### Notes on films that contain ruthenium: density of states near the Fermi level and work function

Below are 11 films that contain ruthenium. For each, the density of states near the Fermi level and work function were calculated with PBE, using SIESTA. The geometries were not relaxed with the same method. They had been relaxed with PBEsol in advance.

| crystal | crystal structure | film | DOS within 0.2 eV of the Fermi level (states/eV per atom) | work function (eV) |
|---|---|---|---|---|
| TaNbRu2(110) | P4/mmm | 8.5 Å | 0.980 | 4.3 |
| Ta2NbRu3(110) | P4/mmm | 6.4 Å | 0.745 | 4.2 |
| TiCuRu2(110) | P4/mmm | 8.7 Å | 1.137 | 4.1 |
| HfTiCuRu(110) | P4mm | 8.8 Å | 0.892 | 3.7 |
| CoRuSi2(001) | P2_1 | 13.7 Å | 0.508 | 4.4 |
| Co3RuSi4(001) | – | 9 Å, Ru at the surface | 0.505 | 4.3 |
| CoRu3(100) | Imm2 | 8.0 Å | 1.408 | 4.2 |
| TaVRu2(110) | P4/mmm | 6.2 Å | 1.005 | 4.4 |
| Pt4Ru(001) | – | 14 Å, Pt at the surface | 1.121 | 4.7 |
| IrRu(10-10) | P-3m1 | 7.0 Å | 1.214 | 4.8 |
| NiRuGe2(001) | P2_1 | 9.5 Å | 0.590 | 4.3 |

At the top of the range lies CoRu3(100), with a density of states near the Fermi level of 1.408 states/eV per atom. At the bottom lies Co3RuSi4(001), with 0.505 states/eV per atom. No clear connection between the density of states near the Fermi level and the work function can be seen here.